# Minimum direct gap and effective electron mass for a set of crystals of three elements

This table summarizes minimum direct gap and effective electron mass of 12 crystals of three elements, as computed at the LAK level with VASP. All structures had previously been relaxed at the r2SCAN level. Unlike the other columns, the mean atomic mass comes from the formula alone.

| crystal | structure | mean atomic mass (u) | minimum direct gap (eV) | electron mass (mₑ) |
|---|---|---|---|---|
| Al2PN | R3m | 24.74 | 0.3 | 0.24 |
| K2GeBr6 | Fm-3m | 70.03 | 1.1 | 0.34 |
| ZnPb2S3 | Immm | 95.99 | 1.9 | 0.27 |
| ZrGeO4 | P-4m2 | 37.98 | 1.9 | 0.31 |
| Zr3SiO8 | Pmmm | 35.81 | 2.1 | 0.92 |
| AlSbO4 | P3_121 | 35.46 | 3.6 | 0.46 |
| HfSnO4 | P2_12_12 | 60.20 | 4.1 | 0.40 |
| Al2GaN3 | C222 | 27.62 | 4.3 | 0.31 |
| AlAsO4 | P3_121 | 27.65 | 5.1 | 0.47 |
| Si5GeN8 | Cc | 23.22 | 5.3 | 0.48 |
| AlPO4 | P3_121 | 20.33 | 6.5 | 0.50 |
| AlNO4 | P3_121 | 17.50 | 6.6 | 0.54 |

Crystals with a larger minimum direct gap tend to have a larger effective electron mass as well. For AlAsO4 and Zr3SiO8, the trend is reversed: 5.1 eV against 2.1 eV in minimum direct gap, but 0.47 mₑ against 0.92 mₑ in effective electron mass, so the effective electron mass of AlAsO4 is smaller. With 6.6 eV, the minimum direct gap of AlNO4 is the largest in the set. At the other end, Al2PN has 0.3 eV. Down the group in the series AlNO4 6.6 eV, AlPO4 6.5 eV, AlAsO4 5.1 eV, AlSbO4 3.6 eV, minimum direct gap falls at each step.